Table of outward shift of the neighbours and maximum shift of a host atom for point defects in crystals that contain oxygen

For 7 point defects in crystals that contain oxygen, the outward shift of the neighbours and maximum shift of a host atom were calculated with rigid-ion Morse using LAMMPS, and the results are collected below.

```
crystal     crystal structure                                             defect  mean outward shift of neighbours (Å)  max. shift of a host atom (Å)
CaZnO2                   P3m1  Ca-on-Zn antisite (site 2 of 3), cell of 36 atoms                                  0.28                          0.278
Si3GeO8                  Immm  Ge-on-Si antisite (site 2 of 2), cell of 36 atoms                                  0.04                          0.047
Mg2Zn3O5                I-4m2  Mg-on-Zn antisite (site 1 of 2), cell of 50 atoms                                  0.03                          0.026
BaSr2Ti3O9             P4/mmm                Ba-on-Sr antisite, cell of 30 atoms                                  0.02                          0.035
Mg3ZnO4                  C2/m  Zn-on-Mg antisite (site 1 of 2), cell of 32 atoms                                 −0.02                          0.017
Mg2ZnO3                  P2/m  Zn-on-Mg antisite (site 3 of 3), cell of 48 atoms                                 −0.02                          0.016
MgZn3O4                   R3m                Zn-on-Mg antisite, cell of 32 atoms                                 −0.02                          0.024
```

The Zn-on-Mg antisite in Mg2ZnO3 sits at the bottom of the maximum shift of a host atom range with 0.016 Å, and the Ca-on-Zn antisite in CaZnO2 at the top with 0.278 Å. Across the table, a larger outward shift of the neighbours and a larger maximum shift of a host atom generally occur together. Exceptions exist. One is the Mg-on-Zn antisite in Mg2Zn3O5, whose outward shift of the neighbours of 0.03 Å is larger than the 0.02 Å of the Ba-on-Sr antisite in BaSr2Ti3O9, while its maximum shift of a host atom of 0.026 Å is smaller than the 0.035 Å of the Ba-on-Sr antisite in BaSr2Ti3O9. The mean maximum shift of a host atom is 0.021 Å among the 4 crystals that contain magnesium and 0.120 Å among the rest.